Below are calculated values of the band gaps for 6 crystals that contain aluminium. The method is PBE+D4, and the program is CP2K 2026.2. All structures had first been relaxed with LDA. The mean atomic mass follows directly from the formula. No calculation is needed for it.

```json
[
  {"crystal": "AlGaBiAs", "structure": "R3m", "band gap (eV)": 0.0, "mean atomic mass (u)": 95.2},
  {"crystal": "Al5InSb6", "structure": "P31m", "band gap (eV)": 0.9, "mean atomic mass (u)": 81.7},
  {"crystal": "Al2In2PN3", "structure": "Pmm2", "band gap (eV)": 0.0, "mean atomic mass (u)": 44.6},
  {"crystal": "Al2Ga3P5", "structure": "Cm", "band gap (eV)": 1.6, "mean atomic mass (u)": 41.8},
  {"crystal": "Al2AsP", "structure": "P3m1", "band gap (eV)": 1.7, "mean atomic mass (u)": 40.0},
  {"crystal": "Zn2Al3GaO8", "structure": "Cm", "band gap (eV)": 2.5, "mean atomic mass (u)": 29.2}
]
```

As a tendency, the mean atomic mass is lower in crystals whose band gap is larger. This does not hold for every pair. Compare Al5InSb6 with Al2In2PN3. The band gap is larger for Al5InSb6 (0.9 eV) than for Al2In2PN3 (0.0 eV). Still, the mean atomic mass of Al5InSb6 is higher, at 81.7 u against 44.6 u.

As is usual for PBE+D4, the calculated band gaps are likely smaller than measured ones.